Calculated elastic constants C13 for crystals of space group I4mm

The table below lists elastic constants C13 for 8 crystals of space group I4mm, calculated with PET-OMat-S in UPET. The mean atomic mass column is derived from the formula and was not calculated.

| crystal | mean atomic mass (u) | C13 (GPa) |
|---|---|---|
| SrPtSn3 | 128 | 50 |
| Al3CuPt | 68 | 106 |
| Mn2Fe2Co | 56 | 118 |
| HfTaNbN3 | 82 | 129 |
| AlNiCu | 50 | 132 |
| CoPdRuSi6 | 48 | 136 |
| CoNiRuSi6 | 43 | 138 |
| CoPtRuSi6 | 58 | 144 |

The highest elastic constant C13 in the table belongs to CoPtRuSi6 at 144 GPa, the lowest to SrPtSn3 at 50 GPa. Elastic constant C13 and mean atomic mass tend to move in opposite directions: where elastic constant C13 is higher, mean atomic mass is usually lower. The tendency does not hold for CoPtRuSi6 and AlNiCu. With elastic constant C13 values of 144 GPa and 132 GPa, the mean atomic mass of CoPtRuSi6 is higher: 58 u against 50 u. The 3 crystals that contain silicon have a mean elastic constant C13 of 139 GPa. The others average 107 GPa.